This table collects calculated maximum shift of a host atom and outward shift of the neighbours for 12 point defects in crystals that contain selenium, obtained with rVV10 in the unnamed plane-wave code.

```
crystal        crystal structure                                             defect  max. shift of a host atom (Å)  mean outward shift of neighbours (Å)
Ge2SnPbSe4                    Pm                       Pb vacancy, cell of 31 atoms                          1.097                                 -0.09
Hf3WSe8                     Pmm2         Se vacancy (site 4 of 4), cell of 23 atoms                          0.756                                  0.28
PdSeS                     P2_1/c                        S vacancy, cell of 23 atoms                          0.372                                 -0.08
GeSe                        Pnma                       Ge vacancy, cell of 31 atoms                          0.283                                 -0.08
W4Te3Se5                      Pm   W-on-Se antisite (site 2 of 5), cell of 24 atoms                          0.235                                 -0.18
TaWTeSe3                    P3m1                Te-on-Ta antisite, cell of 24 atoms                          0.235                                  0.18
PdSe2                       Pbca                       Se vacancy, cell of 23 atoms                          0.216                                 -0.02
Ge4SnTe4Se                   R3m  Se-on-Te antisite (site 2 of 4), cell of 30 atoms                          0.141                                 -0.14
Ti2Sn3Se2S8                 P3m1  Sn-on-Ti antisite (site 2 of 2), cell of 45 atoms                          0.136                                  0.13
Li3AlGa2Se3S3                 Cm         Li vacancy (site 2 of 2), cell of 35 atoms                          0.115                                  0.04
W2Se3S                      P3m1         W vacancy (next to 6 Se), cell of 23 atoms                          0.097                                 -0.02
NbWSe4                     P-6m2                       Nb vacancy, cell of 23 atoms                          0.079                                  0.02
```

The Pb vacancy in Ge2SnPbSe4 has the largest maximum shift of a host atom in the table, 1.097 Å, and the Nb vacancy in NbWSe4 has the smallest, 0.079 Å. The outward shift of the neighbours does not follow the maximum shift of a host atom in any clear way for these crystals.